### The Debye temperature and Poisson's ratio of crystals of space group Pmmm

Calculations with PET-OMat-S in UPET yield the Debye temperature and Poisson's ratio for 11 crystals of space group Pmmm. These values make up the table.

\begin{tabular}{lrr}
\hline
crystal & elastic Debye temperature (K) & Poisson's ratio \\
\hline
Sc2AlGaN4 & 828.67 & 0.21 \\
Mn2FeNi5 & 430.50 & 0.28 \\
TaCoRhRu & 424.56 & 0.28 \\
MnFe2Ni5Ir4 & 402.96 & 0.25 \\
AlFeNiIr & 379.66 & 0.32 \\
MnFePt2 & 323.70 & 0.30 \\
MnFePdPt & 320.66 & 0.30 \\
Ta2Al3Ru3 & 316.54 & 0.37 \\
LiLaCdSb2 & 213.05 & 0.26 \\
Mg3HgTe2Se2 & 201.41 & 0.34 \\
CsSnI2Cl & 107.93 & 0.34 \\
\hline
\end{tabular}

Where the Debye temperature is higher, the Poisson's ratio is usually lower. Compare AlFeNiIr with LiLaCdSb2. The Debye temperature is 379.66 K for AlFeNiIr and 213.05 K for LiLaCdSb2. The Poisson's ratio, however, is 0.32 for AlFeNiIr and 0.26 for LiLaCdSb2, so it is higher for AlFeNiIr. Similar Debye temperatures need not mean similar Poisson's ratios. For MnFePdPt and Ta2Al3Ru3 the Debye temperature is 320.66 K and 316.54 K, while the Poisson's ratio is 0.30 and 0.37. At 0.37, the Poisson's ratio of Ta2Al3Ru3 is the highest in the table. At the other end stands Sc2AlGaN4, with 0.21.